## Calculated density of states near the Fermi level, mean nearest-neighbour distance and surface energy of films with (010) faces

Below are calculated values of density of states near the Fermi level, mean nearest-neighbour distance and surface energy for 10 films with (010) faces. All calculations used PBE in CP2K.

| crystal | crystal structure | film | DOS within 0.2 eV of the Fermi level (states/eV per atom) | mean nearest-neighbour distance (Å) | surface energy (J/m²) |
|---|---|---|---|---|---|
| TaNb2CN2(010) | Immm | 8.8 Å | 0.5 | 2.1580 | 1.2 |
| NiPtW(010) | Imm2 | 3.8 Å | 1.4 | 2.5575 | 2.9 |
| NiSi(010) | Pmmn | 9.9 Å | 0.4 | 2.3222 | 1.7 |
| HfTiSi2(010) | P2_1/m | 7.3 Å | 0.6 | 2.5039 | 1.9 |
| VCoSi(010) | Pnma | 8.8 Å | 1.2 | 2.2966 | 3.0 |
| NbMo5(010) | Cmmm | 4.5 Å | 1.0 | 2.5652 | 2.6 |
| Hg(010) | bcc | 11.3 Å | 0.2 | 3.3595 | 0.1 |
| TaW(010) | Cmmm | 4.6 Å | 1.3 | 2.6730 | 2.8 |
| PtGe2(010) | Pnnm | 6.2 Å | 0.5 | 2.5078 | 1.0 |
| TiVSi4(010) | Amm2 | 3.5 Å | 1.4 | 2.4415 | 2.0 |

Most crystals with a higher density of states near the Fermi level also show a higher surface energy. The tendency does not hold for TiVSi4(010) and VCoSi(010). Although TiVSi4(010) has the higher density of states near the Fermi level, 1.4 states/eV per atom against 1.2 states/eV per atom, its surface energy of 2.0 J/m² is lower than the 3.0 J/m² of VCoSi(010).